## Crystals that contain platinum and their calculated volume per atom, Fermi velocity and density of states near the Fermi level

Table 1 gives calculated values of volume per atom, Fermi velocity and density of states near the Fermi level for 9 crystals that contain platinum. The calculations used PW91 and were run in SIESTA 5.4.2. The mean atomic mass requires no calculation beyond the formula of each crystal.

| crystal | volume per atom (Å³) | mean Fermi velocity (×10⁵ m/s) | DOS within 0.2 eV of the Fermi level (states/eV per atom) | mean atomic mass (u) |
|---|---|---|---|---|
| Al2Pt (I4/mmm) | 15.49 | 9.87 | 0.24 | 83.0 |
| AlNiCuPt (F-43m) | 13.24 | 6.36 | 0.51 | 86.1 |
| MgPtAs2 (R3m) | 24.98 | 4.33 | 0.61 | 92.3 |
| PtMoSi (half-Heusler) | 17.44 | 2.28 | 1.37 | 106.4 |
| CdPtAs2 (R3m) | 25.44 | 5.71 | 0.56 | 114.3 |
| LiZrPt2 (Heusler) | 16.60 | 7.31 | 0.49 | 122.1 |
| NiPt (CsCl type) | 13.36 | 3.16 | 1.72 | 126.9 |
| PtSn (NiAs type) | 21.06 | 9.11 | 0.40 | 156.9 |
| Ta2PtW (P4/mmm) | 16.99 | 3.89 | 0.79 | 185.2 |

In most cases, a higher density of states near the Fermi level goes with a lower Fermi velocity. A counterexample is found in NiPt and PtMoSi. With 1.72 states/eV per atom against 1.37 states/eV per atom, NiPt has the higher density of states near the Fermi level. With 3.16 ×10⁵ m/s against 2.28 ×10⁵ m/s, its Fermi velocity is still higher than that of PtMoSi. The density of states near the Fermi level ranges from 0.24 states/eV per atom for Al2Pt to 1.72 states/eV per atom for NiPt.